## Single layers compared by ionisation energy and effective electron mass

Computed with PBEsol (GPAW): ionisation energy and effective electron mass for 6 single layers. All structures had been relaxed with r2SCAN+D3(BJ) before these runs.

| crystal | ionisation energy (eV) | electron mass (mₑ) |
|---|---|---|
| MoSe2 | 5.404 | 0.505 |
| MoS2 | 5.986 | 0.438 |
| HfS2 | 6.389 | 0.412 |
| Hf3SeS5 | 6.209 | 0.406 |
| BiSbTeSe2 | 5.448 | 0.098 |
| Bi2Te3 | 5.423 | 0.087 |

The effective electron mass says little about the ionisation energy here.